Table of ionisation energy, minimum direct gap, electron affinity and surface energy for films that contain magnesium

This table covers 16 films that contain magnesium. Its columns give the ionisation energy, minimum direct gap, electron affinity and surface energy. The numbers come from PBEsol calculations run in Quantum ESPRESSO.

```
crystal	crystal structure	film	ionisation energy (eV)	minimum direct gap (eV)	electron affinity (eV)	surface energy (J/m²)
MgHg2Te2S(100)	Imm2	8.9 Å	5.278	0.6	4.694	0.26
Mg2ZnHgSe4(010)	Cm	8.4 Å	5.991	1.8	4.204	0.33
MgZn3Se2S2(11-20)	P3m1	9.8 Å	5.846	2.2	3.608	0.37
MgZn3CdSe5(11-20)	R3m	6.1 Å	5.805	2.1	3.754	0.40
MgZn3CdS5(11-20)	R3m	7.8 Å	6.151	2.4	3.758	0.46
MgCd2C3N6(010)	C2/m	15.5 Å	4.958	2.4	2.660	0.51
MgV2O6(110)	C2/m	9.8 Å	7.431	2.5	4.967	0.58
Mg3BN3(110)	P4/mmm	6.5 Å	3.919	1.1	3.333	0.80
Mg3ZnS4(11-20)	R-3m	7.3 Å	5.299	1.7	3.613	0.82
MgCd2O3(11-20)	P3m1	6.9 Å	5.705	1.1	4.615	0.87
MgAlGaO4(11-20)	R3m	6.3 Å	6.204	2.6	3.596	0.95
MgAl2Si2(11-20)	P-3m1	4.1 Å	4.541	0.7	4.267	0.96
MgSnO3(0001)	R-3	9.4 Å	6.154	3.1	3.131	0.98
MgGaInO4(11-20)	R3m	5.0 Å	5.833	1.6	4.206	1.26
Mg2ZnO3(001)	C2/m	5.7 Å	5.811	2.2	3.783	1.39
MgO(110)	rock salt	14.9 Å	4.688	2.2	2.501	2.32
```

The surface energy does not rise or fall in any clear way with the electron affinity. For these crystals, the two seem unrelated.